All 9 crystals that contain copper in the table were run through VASP with PBEsol to obtain their Fermi velocity and volume per atom.

```
crystal   structure  mean Fermi velocity (×10⁵ m/s)  volume per atom (Å³)
In2Cu          C2/m                            10.7                 20.00
Al3Cu         P-6m2                            10.1                 14.80
Cu2AgGe     Heusler                            10.0                 13.95
CuSnSb2     Heusler                             9.3                 22.70
Ta2CuRu      I4/mmm                             4.7                 14.98
CoCu           Cmmm                             3.2                 10.97
AlCoCuIr      F-43m                             2.7                 12.24
CoNiCuRu      F-43m                             1.4                 11.71
LiCuO2         P3m1                             1.3                  9.43
```

CuSnSb2 has the largest volume per atom of the set, 22.70 Å³, while the smallest volume per atom is that of LiCuO2, 9.43 Å³. There is a general tendency for a larger volume per atom to come with a higher Fermi velocity. Compared with Al3Cu, CuSnSb2 has a larger volume per atom, 22.70 Å³ against 14.80 Å³, and nevertheless a lower Fermi velocity, 9.3 ×10⁵ m/s against 10.1 ×10⁵ m/s. One more exception: Ta2CuRu has a larger volume per atom than Cu2AgGe (14.98 Å³ against 13.95 Å³), and yet its Fermi velocity of 4.7 ×10⁵ m/s is lower than Cu2AgGe's 10.0 ×10⁵ m/s. With almost equal volume per atom, 14.80 Å³ for Al3Cu and 14.98 Å³ for Ta2CuRu, the two still end up far apart in Fermi velocity, at 10.1 ×10⁵ m/s and 4.7 ×10⁵ m/s. Averaged over the 3 crystals that contain cobalt, the volume per atom is 11.64 Å³. The remaining crystals average 15.98 Å³.